Surface energy and mean nearest-neighbour distance for films that contain ruthenium: calculated values

For 12 films that contain ruthenium, the surface energy and mean nearest-neighbour distance were calculated with MACE-MPA-0, using MACE, and are collected in the following table.

```
crystal        crystal structure    film  surface energy (J/m²)  mean nearest-neighbour distance (Å)
RuAsN(100)                Pmn2_1   4.2 Å                  0.731                                 1.92
PtRuO4(100)                 Cmmm   9.7 Å                  0.976                                 1.96
LaRu2P2(101)              I4/mmm   7.5 Å                  1.311                                 2.47
ZnCoRuGe(110)              F-43m   4.1 Å                  1.333                                 2.53
ZrRuN2(11-20)               R-3m   9.9 Å                  1.439                                 2.10
RuS2(110)                   Pa-3   7.9 Å                  1.724                                 2.24
Ru2AsP(010)               Pmc2_1  13.0 Å                  1.757                                 2.31
GaRu3(0001)             P6_3/mmc   4.3 Å                  1.845                                 2.62
Ti2CuRu(110)              P4/mmm   6.5 Å                  1.933                                 2.61
NiCuRu(010)                 Imm2   7.2 Å                  2.025                                 2.52
TiNbRu2(110)              P4/mmm   8.6 Å                  2.216                                 2.64
FeRu(110)              CsCl type  10.5 Å                  2.219                                 2.54
```

- Where the mean nearest-neighbour distance is larger, the surface energy is mostly higher too.
- An exception is seen with ZnCoRuGe(110) and Ru2AsP(010): ZnCoRuGe(110) has the larger mean nearest-neighbour distance (2.53 Å against 2.31 Å), yet its surface energy (1.333 J/m²) is lower than that of Ru2AsP(010) (1.757 J/m²).
- The mean nearest-neighbour distance is largest for TiNbRu2(110) (2.64 Å) and smallest for RuAsN(100) (1.92 Å).
- The mean nearest-neighbour distance is almost equal for ZnCoRuGe(110) (2.53 Å) and NiCuRu(010) (2.52 Å), whereas the surface energy differs clearly, at 1.333 J/m² against 2.025 J/m².